Calculated ionisation energy, band gap and electron affinity of films with (001) faces

Calculations with revPBE, performed in SIESTA, provide the ionisation energy, band gap and electron affinity of 6 films with (001) faces, which are shown in the table. Structural relaxation was done separately, with PBE, before the properties were calculated.

| crystal | crystal structure | film | ionisation energy (eV) | band gap (eV) | electron affinity (eV) |
|---|---|---|---|---|---|
| Sc2AlN3(001) | Immm | 13.9 Å | 2.826 | 0.722 | 2.10 |
| KMnS2(001) | C2/c | 4.9 Å | 3.608 | 0.977 | 2.63 |
| NaBiO2(001) | C2/c | 4.8 Å | 4.449 | 2.366 | 2.08 |
| NiWO4(001) | P2/c | 9.9 Å | 6.896 | 0.648 | 6.25 |
| YVO4(001) | I4_1/a | 5.7 Å | 7.058 | 3.087 | 3.97 |
| HfGeO4(001) | I4_1/a | 10.6 Å | 7.300 | 3.530 | 3.77 |

A larger band gap usually goes together with a higher ionisation energy in this table. A case that does not fit is that of KMnS2(001) and NiWO4(001). The band gap is 0.977 eV for KMnS2(001) and 0.648 eV for NiWO4(001), and the ionisation energy is 3.608 eV and 6.896 eV, so the crystal with the larger band gap here has the lower ionisation energy. The ionisation energy ranges from 2.826 eV for Sc2AlN3(001) to 7.300 eV for HfGeO4(001).